Table of band gap and volume per atom for crystals that contain aluminium

Using VASP, I obtained the band gap and volume per atom of 8 crystals that contain aluminium at the AM05 level. These calculated values are listed in the table. The mean atomic mass follows from the formula and does not depend on the calculations.

\begin{tabular}{lrrr}
\hline
crystal & band gap (eV) & mean atomic mass (u) & volume per atom (Å³) \\
\hline
TiAl (R-3m) & 0.0 & 37 & 16.3 \\
AlCuPt (P3m1) & 0.0 & 95 & 13.8 \\
Al2AsP (P-4m2) & 1.2 & 40 & 21.7 \\
Al5Sb4As (Cm) & 0.4 & 70 & 28.2 \\
AlF3 (R-3c) & 7.8 & 21 & 11.4 \\
AlGaO3 (R3c) & 4.0 & 29 & 9.1 \\
NbAlPb2O6 (P4/mmm) & 0.8 & 63 & 12.2 \\
Nb6AlGa (Pm-3) & 0.0 & 82 & 17.0 \\
\hline
\end{tabular}

As a rule, though not without exception, a crystal with a larger band gap has a lower mean atomic mass here. The trend breaks down for Al5Sb4As relative to TiAl. Its band gap is larger, at 0.4 eV against 0.0 eV, but its mean atomic mass is higher, at 70 u against 37 u.